## Point defects in crystals that contain iron: change in volume per atom and substitution energy

This entry collects change in volume per atom and substitution energy for 12 point defects in crystals that contain iron. None of the values is measured: I calculated all of them in SevenNet with SevenNet-l3i5.

<table>
<tr><th>crystal</th><th>crystal structure</th><th>defect</th><th>change in volume (%)</th><th>substitution energy (eV)</th></tr>
<tr><td>Mn3Fe3Co2</td><td>P-4m2</td><td>Ag-doped, cell of 32 atoms</td><td>2.569</td><td>1.72</td></tr>
<tr><td>VFeB2</td><td>Amm2</td><td>Cu-doped, cell of 28 atoms</td><td>0.849</td><td>1.43</td></tr>
<tr><td>SrMg2FeH8</td><td>P-3m1</td><td>Ga-doped, cell of 36 atoms</td><td>−0.195</td><td>1.25</td></tr>
<tr><td>AlFeCo2</td><td>Heusler</td><td>Ge-doped, cell of 32 atoms</td><td>0.197</td><td>0.75</td></tr>
<tr><td>HfFe2</td><td>cubic Laves</td><td>Mn-doped, cell of 24 atoms</td><td>−0.027</td><td>0.22</td></tr>
<tr><td>FeNi3B4</td><td>Pm</td><td>Mo-doped, cell of 32 atoms</td><td>2.465</td><td>0.06</td></tr>
<tr><td>Al2Fe6C</td><td>P4/mmm</td><td>Mn-doped, cell of 36 atoms</td><td>0.273</td><td>−0.05</td></tr>
<tr><td>FeCo2Ge</td><td>Heusler</td><td>Si-doped, cell of 32 atoms</td><td>−0.702</td><td>−0.72</td></tr>
<tr><td>FeNi</td><td>P4/mmm</td><td>Al-doped, cell of 32 atoms</td><td>0.512</td><td>−0.91</td></tr>
<tr><td>Fe</td><td>bcc</td><td>Pt-doped, cell of 32 atoms</td><td>3.695</td><td>−1.42</td></tr>
<tr><td>Fe2CoNi5</td><td>Pmmm</td><td>Al-doped, cell of 32 atoms</td><td>0.252</td><td>−1.43</td></tr>
<tr><td>FeCo3Ni3Pt</td><td>P-4m2</td><td>Al-doped, cell of 32 atoms</td><td>0.787</td><td>−1.57</td></tr>
</table>

Of the crystals listed, Pt-doped Fe has the largest change in volume per atom, 3.695 %, and Si-doped FeCo2Ge the smallest, −0.702 %. Knowing the substitution energy of a crystal in this table tells little about its change in volume per atom.

The defects are neutral, and their energies are for atoms exchanged with the pure elements.